Densities of states near the Fermi level of crystals that contain phosphorus

The values in the table are computed ones: the densities of states near the Fermi level of 10 crystals that contain phosphorus, from PBEsol runs in Elk. The crystal structures were relaxed beforehand with r2SCAN, a different method from the one used for these values. We list the mean atomic mass as well, but it is fixed by the formula and not computed in these runs.

```
crystal           DOS within 0.2 eV of the Fermi level (states/eV per atom)  mean atomic mass (u)
Ba3P (P6_3/mcm)                                                       1.153                 110.7
LaRu2P2 (I4/mmm)                                                      0.545                  80.6
CaPt2P2 (I4/mmm)                                                      0.368                  98.4
InBSbP (P3m1)                                                         0.332                  69.6
WP2 (C2/m)                                                            0.291                  81.9
BP (NiAs type)                                                        0.262                  20.9
TaSiP (P4/nmm)                                                        0.236                  80.0
Sc2AlP3 (P-6m2)                                                       0.190                  35.0
YP (rock salt)                                                        0.112                  59.9
Ga2SbP (R3m)                                                          0.039                  73.0
```

The highest density of states near the Fermi level belongs to Ba3P (1.153 states/eV per atom), the lowest density of states near the Fermi level to Ga2SbP (0.039 states/eV per atom). A higher density of states near the Fermi level is usually found in the crystals with a higher mean atomic mass, although not in every case. Compare Ga2SbP with BP. Although Ga2SbP has a higher mean atomic mass (73.0 u versus 20.9 u), its density of states near the Fermi level is lower (0.039 states/eV per atom versus 0.262 states/eV per atom).